### Crystals that contain antimony: calculated minimum direct gap, minimum optical phonon frequency and elastic constant C13

The table contains 15 crystals that contain antimony. For each crystal it shows the minimum direct gap, minimum optical phonon frequency and elastic constant C13, calculated with LDA in CP2K 2026.2.

| crystal | minimum direct gap (eV) | min. optical phonon at Γ (cm⁻¹) | C13 (GPa) |
|---|---|---|---|
| ScSb3Te2Se4 (R3m) | 0.48 | 22 | 24.6 |
| Sb2Te2S (R3m) | 0.28 | 54 | 34.1 |
| Al2GaSb2P (P3m1) | 0.18 | 46 | 32.7 |
| Al4Sb3As (P3m1) | 0.38 | 43 | 28.9 |
| InAlSb2 (P-4m2) | 0.62 | 50 | 39.0 |
| Al4SbAsP2 (P-42m) | 0.55 | 87 | 55.3 |
| Al2GaInSb4 (P-4m2) | 0.56 | 41 | 40.0 |
| Al2GaSb3 (I-4m2) | 0.78 | 57 | 40.8 |
| Al3SbAs2 (I-4m2) | 1.27 | 72 | 49.6 |
| Al3GaSbAs3 (R3m) | 0.28 | 45 | 34.2 |
| Al3Sb2As (P3m1) | 0.55 | 48 | 31.4 |
| B3SbAsP (P3m1) | 1.71 | 109 | 40.0 |
| Al4Bi2SbAs (P-42m) | 0.59 | 49 | 40.3 |
| Al2GaSb3 (P3m1) | 0.61 | 44 | 28.6 |
| SbAsTeSe2 (R3m) | 0.23 | 59 | 34.3 |

In general, the elastic constant C13 is higher where the minimum optical phonon frequency is higher, although there are exceptions. Al3Sb2As and Al2GaInSb4 do not follow this tendency. Al3Sb2As has the higher minimum optical phonon frequency (48 cm⁻¹ against 41 cm⁻¹), but its elastic constant C13 is lower (31.4 GPa against 40.0 GPa).